The table lists the band gap and net spin moment per atom of 8 crystals that contain chlorine. All values were calculated with PBE in GPAW.

```
crystal              band gap (eV)  net moment per atom (μB)
Mn2NCl (P3m1)                  0.0                     0.906
Sc2VS4Cl2 (I4/mmm)             0.2                     0.111
Mn2BiCl (P-6m2)                0.3                     0.000
Na3VSb2Cl2 (Fmm2)              0.0                     0.250
Mn2PCl (R-3m)                  0.8                     0.000
Li2MnCl4 (I4/mmm)              2.4                     0.000
MnCrTl2Cl6 (P4/mmm)            0.0                     0.900
MgCoPCl (I-4m2)                0.0                     0.511
```

Look at the net spin moment per atom and the band gap side by side. Where the net spin moment per atom is larger, the band gap is mostly smaller.